The band gap, ionisation energy and electron affinity shown below for 9 sheets that contain cadmium were calculated with HSE06@PBE, with every run done in GPAW. All calculations start from structures previously relaxed with r2SCAN+D3(BJ).

```
crystal                      form  band gap (eV)  ionisation energy (eV)  electron affinity (eV)
ZnCdH4O4             single layer            4.0                   5.533                     1.6
CdH2O2                   3 layers            3.5                   5.577                     2.1
CdPbTe2              single layer            1.6                   5.955                     4.3
CdI2                     3 layers            3.1                   6.853                     3.7
CdGeBr6                  2 layers            2.5                   7.717                     5.2
CdBr2     turned 180°, Br over Br            4.2                   7.973                     3.7
CdMoTeO6                 2 layers            4.6                   8.864                     4.3
CdCl2                    2 layers            5.1                   8.911                     3.8
MgCd2Cl6             single layer            5.6                   8.919                     3.4
```

At the two ends of the band gap range stand MgCd2Cl6, at the top with 5.6 eV, and CdPbTe2, at the bottom with 1.6 eV. On the whole, the higher the ionisation energy, the larger the band gap. CdGeBr6 goes against the trend when set beside ZnCdH4O4. Its ionisation energy is higher, 7.717 eV against 5.533 eV, while its band gap is smaller, 2.5 eV against 4.0 eV.